## Crystals that contain cobalt and their calculated band gap on the k-point mesh, volume per atom and net spin moment per atom

For 8 crystals that contain cobalt we calculated the band gap on the k-point mesh, volume per atom and net spin moment per atom with PBE+U in VASP, and the table collects the results. Zero stands for any gap under 0.1 eV. Keep in mind that the mean atomic mass comes from the formula, not from the calculations.

| crystal | structure | gap on the k-point mesh (eV) | mean atomic mass (u) | volume per atom (Å³) | net moment per atom (μB) |
|---|---|---|---|---|---|
| V8Zn3CoO16 | P1 | 1.7 | 32.8 | 11.23 | 0.5 |
| VCoRhO4 | Imma | 1.2 | 39.5 | 11.20 | 0.0 |
| Zn3Co2O5 | P-1 | 1.0 | 39.4 | 10.08 | 0.0 |
| CoAg2F4 | Pbam | 0.9 | 50.1 | 14.38 | 0.4 |
| LiCo2Rh3O8 | R3m | 0.0 | 40.1 | 10.82 | 0.1 |
| Eu2Co12P7 | P-6 | 0.0 | 58.5 | 12.28 | 0.8 |
| Ca3Gd2Co17Ge8 | Amm2 | 0.0 | 67.3 | 15.21 | 0.1 |
| GdCoPd12 | Fm-3c | 0.0 | 106.7 | 17.07 | 0.2 |

If you sort by mean atomic mass, the band gap on the k-point mesh tends to drop as you go along. It is a tendency, not a strict rule. Not every pair fits. For VCoRhO4 the mean atomic mass is 39.5 u and for Zn3Co2O5 it is 39.4 u, so VCoRhO4 is ahead there. Its band gap on the k-point mesh, however, is larger: 1.2 eV for VCoRhO4, 1.0 eV for Zn3Co2O5. If we split the table, the 4 crystals that contain oxygen average 1.0 eV in band gap on the k-point mesh, and the others average 0.2 eV.